Table of mean nearest-neighbour distance and band gap for crystals of three elements

This table contains 7 crystals of three elements with their mean nearest-neighbour distance and band gap, calculated with TPSS in VASP.

| crystal | mean nearest-neighbour distance (Å) | band gap (eV) |
|---|---|---|
| Pt2SiGe (Pmc2_1) | 2.45 | 0.00 |
| TaIrSi2 (Pmc2_1) | 2.43 | 0.00 |
| CrPbO3 (cubic perovskite) | 2.08 | 0.00 |
| Sr2PdS3 (Immm) | 2.58 | 0.00 |
| MgGeN2 (P3m1) | 1.88 | 0.22 |
| Ba2BeN2 (I4/mmm) | 2.01 | 0.85 |
| K2PtBr6 (Fm-3m) | 2.78 | 1.37 |

Mean nearest-neighbour distance and band gap show no clear relation in this table. Of all entries, K2PtBr6 has the largest mean nearest-neighbour distance, at 2.78 Å, and MgGeN2 the smallest, at 1.88 Å.